# Density of states near the Fermi level, degree of spin polarisation near the Fermi level, formation energy and mean nearest-neighbour distance of crystals of three elements

The table lists the density of states near the Fermi level, degree of spin polarisation near the Fermi level, formation energy and mean nearest-neighbour distance of 16 crystals of three elements, all calculated with optB88-vdW in VASP.

| crystal | DOS within 0.2 eV of the Fermi level (states/eV per atom) | degree of spin polarisation (%) | formation energy (eV/atom) | mean nearest-neighbour distance (Å) |
|---|---|---|---|---|
| Fe2NiPt (P2/m) | 0.90 | 55 | −0.055 | 2.59 |
| FeCo4Ni (P3m1) | 0.96 | 59 | 0.014 | 2.46 |
| Al2CoPt (Heusler) | 0.37 | 6 | −0.777 | 2.58 |
| TiCrC (P3m1) | 0.90 | 9 | −0.394 | 2.03 |
| MnNi6Pt (P4/mmm) | 1.57 | 36 | −0.063 | 2.52 |
| CoCu2Pt (R3m) | 0.85 | 60 | 0.037 | 2.56 |
| Fe2CoNi (P4/mmm) | 1.05 | 53 | 0.000 | 2.49 |
| TaCrN2 (P4/mmm) | 0.47 | 5 | −0.893 | 2.13 |
| FeNiPt2 (Pmmm) | 1.09 | 39 | −0.176 | 2.66 |
| FeNi6Pt (P4/mmm) | 1.28 | 62 | −0.065 | 2.50 |
| NiPdPt2 (Pmmm) | 1.65 | 30 | −0.041 | 2.69 |
| NiCu2Pt (R3m) | 0.90 | 44 | −0.015 | 2.55 |
| CoNiPt2 (Pmmm) | 1.23 | 53 | −0.092 | 2.65 |
| TaVN2 (P4/mmm) | 0.68 | 31 | −1.135 | 2.15 |
| Co3Pb2S2 (R-3m) | 0.65 | 47 | −0.302 | 2.34 |
| Ni6PdPt (P4/mmm) | 1.65 | 70 | −0.018 | 2.58 |

The formation energy and the degree of spin polarisation near the Fermi level broadly go together: crystals whose formation energy is higher mostly have a higher degree of spin polarisation near the Fermi level. A departure from this is found for NiPdPt2 and Co3Pb2S2. Although the formation energy of NiPdPt2 is higher (−0.041 eV/atom versus −0.302 eV/atom), its degree of spin polarisation near the Fermi level is lower (30 % versus 47 %). Averaged over the 10 crystals that contain nickel, the degree of spin polarisation near the Fermi level is 50 %, against 26 % for the others. No crystal in the table exceeds Ni6PdPt in degree of spin polarisation near the Fermi level (70 %), and none falls below TaCrN2 (5 %).